# Table of density and volume per atom for crystals of space group P4/mmm

The table lists the density and volume per atom of 14 crystals of space group P4/mmm, calculated with CHGNet 0.3.0 in the chgnet package. The mean atomic mass follows directly from each formula.

| crystal | mean atomic mass (u) | density (g/cm³) | volume per atom (Å³) |
|---|---|---|---|
| V2BC | 31.2 | 5.5 | 9.4 |
| HfVO4 | 48.9 | 8.0 | 10.1 |
| TaAlGe2O6 | 44.9 | 6.3 | 11.8 |
| HfTiGe2O6 | 46.8 | 6.1 | 12.7 |
| Sr3HfTi2O9 | 45.4 | 5.8 | 13.0 |
| Sr2TiTaO6 | 50.0 | 6.4 | 13.0 |
| Sr3ZrTi2O9 | 39.6 | 5.0 | 13.2 |
| KRuSn2O6 | 47.4 | 5.9 | 13.3 |
| V2ZnAl | 48.6 | 5.7 | 14.1 |
| LuTaPb2O6 | 86.6 | 9.9 | 14.5 |
| KLaZr2O6 | 45.6 | 5.2 | 14.6 |
| SbO2F | 43.2 | 4.6 | 15.4 |
| AuPt | 196.0 | 19.2 | 16.9 |
| Cd2TeSe | 107.8 | 6.7 | 26.6 |

Of all entries, AuPt has the highest density (19.2 g/cm³) and SbO2F the lowest (4.6 g/cm³). Crystals with a higher density mostly have a higher mean atomic mass as well. TaAlGe2O6 and V2ZnAl run against this: TaAlGe2O6 has the higher density (6.3 g/cm³ against 5.7 g/cm³), yet its mean atomic mass is lower (44.9 u against 48.6 u). The lower density of V2ZnAl compared with TaAlGe2O6 comes from its volume per atom, 14.1 Å³ against 11.8 Å³. This more than offsets its heavier atoms. The tendency also fails for V2BC and SbO2F: with 5.5 g/cm³ against 4.6 g/cm³, V2BC has a higher density, while its mean atomic mass of 31.2 u is lower than SbO2F's 43.2 u. With more room per atom (15.4 Å³ against 9.4 Å³), SbO2F ends up less dense than V2BC, even though its atoms are heavier.